Films with (010) faces: electron affinity, ionisation energy and minimum direct gap

For 13 films with (010) faces, the table gives the electron affinity, ionisation energy and minimum direct gap as calculated with PBE0@PBE. The calculations were run in GPAW 26.7.0. The structures used here come from an earlier relaxation with LDA, not with the method used for these values.

| crystal | crystal structure | film | electron affinity (eV) | ionisation energy (eV) | minimum direct gap (eV) |
|---|---|---|---|---|---|
| YTaO4(010) | P2/c | 5.4 Å | 1.784 | 9.26 | 7.5 |
| ZrHfO4(010) | Pmmn | 7.1 Å | 1.130 | 7.26 | 6.2 |
| MgZn2S3(010) | – | 12 Å, S at the surface | 2.551 | 7.17 | 4.6 |
| Ta2O5(010) | Cmmm | 19.4 Å | 3.701 | 7.18 | 4.5 |
| SnSiO4(010) | Cmmm | 6.4 Å | 4.916 | 9.22 | 4.4 |
| ZrO2(010) | P2_1/c | 10.4 Å | 0.935 | 5.07 | 4.1 |
| Ga2S3(010) | Cc | 12.6 Å | 3.684 | 7.52 | 3.8 |
| Si2GeN4(010) | P2_1/m | 5.9 Å | 3.650 | 7.38 | 3.7 |
| ZnCdHgS3(010) | Imm2 | 4.0 Å | 3.177 | 6.64 | 3.5 |
| Al3GaSbAs3(010) | Cm | 4.1 Å | 3.132 | 6.12 | 3.1 |
| ZnCd2Te2Se(010) | Imm2 | 10.9 Å | 3.343 | 5.97 | 2.6 |
| Ga3AlAs4(010) | Cm | 5.9 Å | 3.954 | 6.10 | 2.2 |
| SrLiSb(010) | Pnma | 4.7 Å | 1.984 | 3.92 | 1.9 |

On the whole, the minimum direct gap tends to be larger where the ionisation energy is higher. Ga2S3(010) and MgZn2S3(010) go against this. The ionisation energy of Ga2S3(010) is higher (7.52 eV against 7.17 eV), but its minimum direct gap is smaller than that of MgZn2S3(010) (3.8 eV against 4.6 eV). Of SnSiO4(010) and ZrHfO4(010), SnSiO4(010) has the higher ionisation energy, 9.22 eV to 7.26 eV, and still its minimum direct gap (4.4 eV) is smaller than that of ZrHfO4(010) (6.2 eV). So this pair breaks the tendency too. The ionisation energy ranges from 3.92 eV for SrLiSb(010) to 9.26 eV for YTaO4(010). Although YTaO4(010) and SnSiO4(010) are close in ionisation energy (9.26 eV against 9.22 eV), their minimum direct gaps are well apart, at 7.5 eV and 4.4 eV.